This covers 10 films that contain silicon. The electron affinity, ionisation energy and minimum direct gap in the table were all obtained from HSE03 calculations in VASP. For the geometries, I used structures that had already been relaxed with PBE, a different method.

```
crystal        crystal structure             film  electron affinity (eV)  ionisation energy (eV)  minimum direct gap (eV)
SiO2(010)                 Pna2_1           14.3 Å                    3.96                     9.1                      5.2
SiGeO4(001)                 P2/c            7.0 Å                    4.10                     8.4                      4.3
Si3Sn(11-20)                P3m1  6.1 Å, H-capped                    2.94                     5.4                      2.9
SiGe2(100)                 I-4m2  8.0 Å, H-capped                    3.13                     4.9                      1.7
SiGe(11-20)                 P3m1  7.9 Å, H-capped                    3.24                     5.0                      1.7
SiGeN2O(010)                  Cm            4.5 Å                    5.43                     6.9                      1.6
SiC(11-20)                 P-6m2            9.3 Å                    4.20                     5.4                      1.5
HfSiC2(11-20)               P3m1            8.3 Å                    2.71                     3.9                      1.2
SiC2(11-20)                 P3m1            5.9 Å                    4.56                     5.4                      1.0
TiSiC2(11-20)                R3m            4.8 Å                    3.82                     4.4                      0.6
```

Crystals with a larger minimum direct gap mostly have a higher ionisation energy as well, though not in every case. One exception is SiGe2(100) compared with SiC2(11-20): the minimum direct gap of SiGe2(100) is larger (1.7 eV against 1.0 eV), but its ionisation energy is lower, at 4.9 eV against 5.4 eV. Likewise for Si3Sn(11-20) and SiGeN2O(010), the minimum direct gap is larger for Si3Sn(11-20) (2.9 eV, compared with 1.6 eV for SiGeN2O(010)), and still the ionisation energy of Si3Sn(11-20) is lower (5.4 eV, compared with 6.9 eV). For the 3 crystals that contain oxygen, the mean minimum direct gap is 3.7 eV. For all the others it is 1.5 eV. The minimum direct gap ranges from 0.6 eV for TiSiC2(11-20) up to 5.2 eV for SiO2(010).